Crystals of space group R3m: bulk modulus, minimum direct gap and heat capacity at 300 K

With VASP 6.6.1, the bulk modulus, minimum direct gap and heat capacity at 300 K were computed at the PBEsol level for 7 crystals of space group R3m, which are collected in the following table.

| crystal | bulk modulus (GPa) | minimum direct gap (eV) | isobaric heat capacity at 300 K (J/(K·mol of atoms)) |
|---|---|---|---|
| AlInP2 | 76 | 1.5 | 21.75 |
| MgPbTeSe | 52 | 0.9 | 25.01 |
| Al3InAs4 | 67 | 0.9 | 22.63 |
| Si7Ge | 91 | 1.3 | 20.42 |
| ScGaAsP | 66 | 1.2 | 22.84 |
| GaInAsP | 67 | 0.3 | 22.99 |
| MgHgTeSe | 42 | 0.2 | 23.94 |

The bulk modulus and the heat capacity at 300 K largely run in opposite directions: the higher the heat capacity at 300 K, the lower the bulk modulus in most cases. Against this tendency, the bulk modulus of MgPbTeSe (52 GPa) is higher than that of MgHgTeSe (42 GPa), even though the heat capacity at 300 K of MgPbTeSe (25.01 J/(K·mol of atoms)) is higher than that of MgHgTeSe (23.94 J/(K·mol of atoms)). The heat capacity at 300 K ranges from 20.42 J/(K·mol of atoms) for Si7Ge to 25.01 J/(K·mol of atoms) for MgPbTeSe.